Surface energy and electron affinity of films with (010) faces that contain oxygen

The surface energy and electron affinity given here for 6 films with (010) faces that contain oxygen come from PBEsol calculations in ABINIT 10.8.3.

```
crystal,crystal structure,film,surface energy (J/m²),electron affinity (eV)
TiSiN2O(010),Cc,5.8 Å,1.607,3.29
ZrHfO4(010),P2_1/m,7.1 Å,1.147,2.34
SrSnO2(010),P2_1/m,8.9 Å,0.527,1.98
HfZn2SnO6(010),P2_1/c,8.0 Å,1.201,4.57
Y2Si2O7(010),P2_1/c,16.2 Å,1.096,2.33
AlHO2(010),Pnma,7.1 Å,1.878,2.63
```

The electron affinity ranges from 1.98 eV for SrSnO2(010) to 4.57 eV for HfZn2SnO6(010). A higher surface energy tends to go with a larger electron affinity. Against this, AlHO2(010) has a higher surface energy than HfZn2SnO6(010) (1.878 J/m² against 1.201 J/m²) but a smaller electron affinity (2.63 eV against 4.57 eV).